**Table of effective hole mass, band gap and effective electron mass for crystals that contain antimony**

This table lists the effective hole mass, band gap and effective electron mass of 14 crystals that contain antimony, calculated with mBJ in VASP. For the structures, we relied on a prior relaxation with r2SCAN. Unlike the other columns, the mean atomic mass is simply worked out from each formula.

| crystal | hole mass (mₑ) | band gap (eV) | mean atomic mass (u) | electron mass (mₑ) |
|---|---|---|---|---|
| Li2BiSbO4 (Pmma) | 0.6 | 0.854 | 51.1 | 0.324 |
| AlSbO3 (cubic perovskite) | 0.4 | 1.804 | 39.3 | 0.210 |
| Al8In2Sb5P5 (Cm) | 0.4 | 1.037 | 60.5 | 0.439 |
| Li9Sb2As (Immm) | 0.4 | 1.410 | 31.7 | 0.382 |
| Al6Sb5P (Pm) | 0.3 | 1.219 | 66.8 | 0.249 |
| Al5In3Sb3As2P3 (Pm) | 0.2 | 0.726 | 68.0 | 0.163 |
| In4SbP3 (P-43m) | 0.2 | 0.783 | 84.2 | 0.088 |
| Al2Ga2Sb3As (R3m) | 0.2 | 0.963 | 79.2 | 0.170 |
| Al2GaInSb4 (P-42m) | 0.2 | 0.910 | 90.7 | 0.155 |
| InAlSb2 (R3m) | 0.2 | 0.998 | 96.3 | 0.076 |
| AlGa10InSb8As4 (P1) | 0.1 | 0.650 | 88.0 | 0.061 |
| AlGaIn2Sb4 (P-4m2) | 0.1 | 0.719 | 101.7 | 0.055 |
| AlGa2In3Sb6 (P31m) | 0.1 | 0.380 | 103.5 | 0.051 |
| GaIn4Sb5 (I-4) | 0.1 | 0.370 | 113.8 | 0.025 |

Crystals with a larger effective electron mass tend to have a larger effective hole mass as well. Al8In2Sb5P5 and Li2BiSbO4 go against the trend. With 0.439 mₑ against 0.324 mₑ, Al8In2Sb5P5 has the larger effective electron mass, yet its effective hole mass of 0.4 mₑ is smaller than the 0.6 mₑ of Li2BiSbO4. Al8In2Sb5P5 comes out on top for effective electron mass with 0.439 mₑ, while GaIn4Sb5 sits at the bottom with 0.025 mₑ.